### Computed minimum optical phonon frequency and volume per atom for crystals with the cubic Laves structure

The table below lists the minimum optical phonon frequency and volume per atom of 7 crystals with the cubic Laves structure, calculated with r2SCAN in GPAW 26.7.0.

```
crystal  min. optical phonon at Γ (cm⁻¹)  volume per atom (Å³)
NaCu2                                126                15.333
CaPt2                                 69                18.779
CaPd2                                 64                18.915
NaAg2                                 59                20.739
YIr2                                  55                17.842
NaAu2                                 54                20.515
NaCd2                                 51                24.285
```

The volume per atom ranges from 15.333 Å³ for NaCu2 up to 24.285 Å³ for NaCd2. There is a clear tendency in the table. Crystals whose volume per atom is larger usually have a minimum optical phonon frequency that is lower.

One pair that goes against it is CaPd2 (volume per atom 18.915 Å³, minimum optical phonon frequency 64 cm⁻¹) and YIr2 (volume per atom 17.842 Å³, minimum optical phonon frequency 55 cm⁻¹). CaPd2 has the larger volume per atom, yet its minimum optical phonon frequency is higher. Not every group series is steady: NaCu2 15.333 Å³, NaAg2 20.739 Å³, NaAu2 20.515 Å³. Here the volume per atom neither rises nor falls all the way.